Computed ionisation energy, minimum direct gap and electron affinity across films with (001) faces

Here we present ionisation energy, minimum direct gap and electron affinity for 12 films with (001) faces, all calculated with LAK in VASP. We used structures previously relaxed at the PBE level.

```
crystal       crystal structure                     film  ionisation energy (eV)  minimum direct gap (eV)  electron affinity (eV)
ScN(001)              rock salt                   15.8 Å                    3.85                      0.5                    3.35
LuNbO4(001)                P2_1                    5.3 Å                    4.15                      3.0                    1.42
CoSbS(001)                P2_13                    8.8 Å                    4.93                      0.6                    4.44
Si(001)                 diamond         20.5 Å, H-capped                    5.12                      1.4                    3.68
KI(001)               rock salt                   18.0 Å                    6.01                      4.4                    1.62
Ag2CO3(001)              P2_1/m                   15.0 Å                    6.43                      1.3                    5.25
SnO2(001)              I4_1/amd                   15.6 Å                    6.65                      0.5                    6.28
LiAlO2(001)            P4_12_12                    9.4 Å                    6.67                      4.4                    2.30
CaBr2(001)                    –  11 Å, Ca at the surface                    6.75                      4.7                    2.04
ZnSn2O5(001)               Cmcm                   15.6 Å                    6.80                      1.3                    5.62
CdSnO3(001)                Pnma                   11.1 Å                    6.94                      1.3                    5.79
TiO2(001)                  C2/m                    6.3 Å                    7.28                      3.3                    4.21
```

On average, the minimum direct gap is 1.0 eV for the 3 crystals that contain tin and 2.6 eV for the others. The minimum direct gap and the electron affinity broadly move in opposite directions: where the minimum direct gap is larger, the electron affinity is mostly smaller. Compare Ag2CO3(001) and ScN(001): the minimum direct gap is larger for Ag2CO3(001) (1.3 eV against 0.5 eV), while the electron affinity of Ag2CO3(001) is larger (5.25 eV against 3.35 eV).